Calculations with rigid-ion Morse in LAMMPS 22 Jul 2025 gave the shear modulus, bulk modulus and density of the 8 crystals that contain titanium shown below.

| crystal | structure | shear modulus (GPa) | bulk modulus (GPa) | density (g/cm³) |
|---|---|---|---|---|
| TiSi3O8 | P2/m | 130.71 | 286.63 | 4.1 |
| TiO2 | rutile | 131.65 | 226.92 | 4.2 |
| Ca2ZrTiO6 | C2/m | 91.15 | 184.18 | 4.3 |
| Ti3SnO8 | C222 | 73.32 | 182.77 | 4.6 |
| Sr3ZrTiO7 | I4mm | 71.74 | 135.34 | 5.0 |
| Sr3ZrTi2O9 | P4/mmm | 101.43 | 172.69 | 5.1 |
| Zr6TiGeO16 | C2 | 111.13 | 224.65 | 5.6 |
| Ba3Ti2SnO9 | Cmmm | 89.31 | 159.57 | 6.5 |

Where the density is higher, the bulk modulus is mostly lower. The trend does not hold for Zr6TiGeO16 against Ti3SnO8. Although Zr6TiGeO16 has a higher density, 5.6 g/cm³ compared with 4.6 g/cm³, its bulk modulus of 224.65 GPa is higher than the 182.77 GPa of Ti3SnO8. Of all entries, Ba3Ti2SnO9 has the highest density, at 6.5 g/cm³. TiSi3O8 has the lowest, at 4.1 g/cm³. Calculations of this kind do not show whether all of these crystals can be made. Some exist only on paper.